# Minimum direct gaps for a set of crystals of space group Cm that contain germanium

The following 10 crystals of space group Cm that contain germanium are listed with their minimum direct gaps, as calculated with mBJ in the program VASP 6.6.1. All structures used here had previously been relaxed with PBEsol. Unlike the other columns, the mean atomic mass is not calculated but taken from the formula of each crystal.

| crystal | mean atomic mass (u) | minimum direct gap (eV) |
|---|---|---|
| ZrGe3O8 | 36.43 | 4.510 |
| SiGeSnN4 | 39.35 | 2.271 |
| In2SiGeO7 | 40.21 | 4.819 |
| Y2HfGeO7 | 49.18 | 6.720 |
| Si5Ge7 | 54.07 | 0.826 |
| In2Cd3GeO8 | 54.82 | 2.325 |
| Si3Ge5 | 55.93 | 1.254 |
| SiGe3 | 61.49 | 1.121 |
| SiGe11 | 68.92 | 0.849 |
| Ge2Sn2Te3Se | 105.56 | 0.530 |

There is a tendency for the mean atomic mass to be lower where the minimum direct gap is larger. One counterexample is Y2HfGeO7, whose minimum direct gap of 6.720 eV is larger than that of ZrGe3O8 (4.510 eV), although its mean atomic mass, 49.18 u, is higher than the 36.43 u of ZrGe3O8. Of the crystals in the table, Y2HfGeO7 has the largest minimum direct gap at 6.720 eV, and Ge2Sn2Te3Se has the smallest, at 0.530 eV. The 4 crystals that contain oxygen have a mean minimum direct gap of 4.593 eV, compared with 1.142 eV for the others.

These calculations say nothing about whether each crystal can be made, and some of the crystals exist only on paper.